The minimum direct gap and ionisation energy shown here for 7 films with (100) faces are calculated values. Quantum ESPRESSO 7.5 was used, with BLYP as the method. All structures had been relaxed beforehand, with PBE.

| crystal | crystal structure | film | minimum direct gap (eV) | ionisation energy (eV) |
|---|---|---|---|---|
| Zr3Hf2O10(100) | – | 9 Å, Hf at the surface | 3.01 | 4.996 |
| B3AsN2(100) | Imm2 | 8.6 Å | 1.84 | 5.518 |
| ZrO2(100) | P4_2/nmc | 9.0 Å | 3.04 | 4.945 |
| Zr3Ti2O10(100) | – | 9 Å, Ti at the surface | 1.69 | 5.883 |
| WO3(100) | P4/ncc | 13.4 Å | 1.09 | 8.495 |
| Y2ScInN4(100) | I4/mmm | 11.9 Å | 0.33 | 3.268 |
| Zr3Sn2O10(100) | – | 9 Å, Sn at the surface | 0.82 | 5.642 |

For ZrO2(100), a minimum direct gap of 3.04 eV is calculated, which is the largest in the table. The smallest minimum direct gap is that of Y2ScInN4(100), 0.33 eV. When the ionisation energy and the minimum direct gap are compared across the table, no consistent relation is found. A mean minimum direct gap of 2.14 eV is found for the 4 crystals that contain zirconium, compared with 1.09 eV for the rest.